Young's modulus, bulk modulus, elastic constant C13 and Poisson's ratio of crystals of two elements

For 13 crystals of two elements, we calculated the Young's modulus, bulk modulus, elastic constant C13 and Poisson's ratio with PBEsol as implemented in VASP.

```
crystal            Young's modulus (GPa)  bulk modulus (GPa)  C13 (GPa)  Poisson's ratio
Ga2Au (CdI2 type)                  72.15                81.3         82             0.35
HfSe (NiAs type)                  228.15               140.5         96             0.23
BaAl4 (I4/mmm)                     85.55                55.7         36             0.24
AlSb (NiAs type)                   57.56                66.6         52             0.36
V3S2 (R32)                        119.24               166.9        146             0.38
Si3Ge (P-4m2)                     145.14                87.6         58             0.22
NbMo2 (CdI2 type)                 274.96               248.5        194             0.32
GeSn (P3m1)                        62.50                50.2         30             0.29
HfIr (P4/mmm)                     184.88               226.8        196             0.36
Al3Rh (P-6m2)                      90.79               111.4         69             0.36
SiO2 (rutile)                     511.79               294.2        185             0.21
NiO (P4_2/mmc)                    155.67               210.7        178             0.38
AuSn (P4/mmm)                      17.58                92.5         91             0.47
```

The bulk modulus mostly increases with the elastic constant C13, so a higher elastic constant C13 usually means a higher bulk modulus. The tendency does not hold for HfIr and SiO2. Although HfIr has a higher elastic constant C13, 196 GPa compared with 185 GPa, its bulk modulus of 226.8 GPa is lower than the 294.2 GPa of SiO2. The highest elastic constant C13 in the table belongs to HfIr, at 196 GPa, and the lowest elastic constant C13 to GeSn, at 30 GPa. Separating the 3 crystals that contain aluminium from the rest gives mean elastic constant C13 values of 52 GPa and 126 GPa, respectively.